Values of Poisson's ratio and Debye temperature for 10 crystals of space group Imm2 that contain tin. They were calculated in SevenNet with SevenNet-l3i5. Mean atomic mass comes from the formula alone, not from the calculations.

```json
[
  {"crystal": "Ag2Au6Sn", "Poisson's ratio": 0.47, "elastic Debye temperature (K)": 78.56, "mean atomic mass (u)": 168},
  {"crystal": "Ag4Au4Sn", "Poisson's ratio": 0.45, "elastic Debye temperature (K)": 115.11, "mean atomic mass (u)": 149},
  {"crystal": "Ag7AuSn", "Poisson's ratio": 0.42, "elastic Debye temperature (K)": 146.29, "mean atomic mass (u)": 119},
  {"crystal": "Zn3Sn2O5", "Poisson's ratio": 0.44, "elastic Debye temperature (K)": 173.97, "mean atomic mass (u)": 51},
  {"crystal": "Ge7Sn3", "Poisson's ratio": 0.35, "elastic Debye temperature (K)": 206.25, "mean atomic mass (u)": 86},
  {"crystal": "HfGa2Cu2SnO8", "Poisson's ratio": 0.42, "elastic Debye temperature (K)": 290.76, "mean atomic mass (u)": 49},
  {"crystal": "Hf2SiSnO8", "Poisson's ratio": 0.30, "elastic Debye temperature (K)": 515.47, "mean atomic mass (u)": 53},
  {"crystal": "SiGeSnPbO8", "Poisson's ratio": 0.29, "elastic Debye temperature (K)": 533.32, "mean atomic mass (u)": 46},
  {"crystal": "HfSiGeSnO8", "Poisson's ratio": 0.28, "elastic Debye temperature (K)": 612.88, "mean atomic mass (u)": 44},
  {"crystal": "TiSiGeSnO8", "Poisson's ratio": 0.27, "elastic Debye temperature (K)": 708.34, "mean atomic mass (u)": 33}
]
```

There is a tendency here. Crystals with a higher Debye temperature usually have a lower Poisson's ratio. An example that breaks the trend is Zn3Sn2O5, whose Debye temperature of 173.97 K is higher than the 146.29 K of Ag7AuSn, but whose Poisson's ratio of 0.44 is higher than the 0.42 of Ag7AuSn.